The table lists the volume per atom and density of 11 crystals of space group P4/mmm, calculated with PBE in VASP. The mean atomic mass was not calculated with the method above. It follows from the chemical formula. The densities from PBE are usually slightly too low, because the volumes it gives are slightly larger than measured.

```
crystal    volume per atom (Å³)  density (g/cm³)  mean atomic mass (u)
B2N3O                      8.18              2.7                  13.3
As2CO3                    15.57              3.7                  35.0
Ga2O                      18.90              4.6                  51.8
ZrPbO4                    12.14              8.3                  60.4
KAs2                      28.11              3.7                  63.0
Al5Ni3Pt2                 13.18              8.8                  70.1
ZrOsP3                    25.41              4.9                  74.9
Cd4SeS3                   21.15              6.1                  78.1
PdGe4                     19.62              6.7                  79.4
NaScTe2                   27.68              4.8                  80.8
La6N                      32.39              6.2                 121.1
```

As a tendency, the mean atomic mass increases with the volume per atom, so crystals with a larger volume per atom mostly show a higher mean atomic mass. The tendency does not hold for KAs2 and PdGe4. Although the volume per atom of KAs2 is larger (28.11 Å³ against 19.62 Å³), its mean atomic mass is lower (63.0 u against 79.4 u). The comparison of As2CO3 and ZrPbO4 gives one more exception. For As2CO3, the volume per atom is 15.57 Å³ and the mean atomic mass is 35.0 u, while for ZrPbO4 they are 12.14 Å³ and 60.4 u, so here the larger volume per atom comes with a mean atomic mass that is lower. The largest volume per atom belongs to La6N, at 32.39 Å³, while B2N3O has the smallest, at 8.18 Å³. Taking the 4 crystals that contain oxygen separately, their mean volume per atom is 13.70 Å³, compared with 23.93 Å³ for the remaining crystals.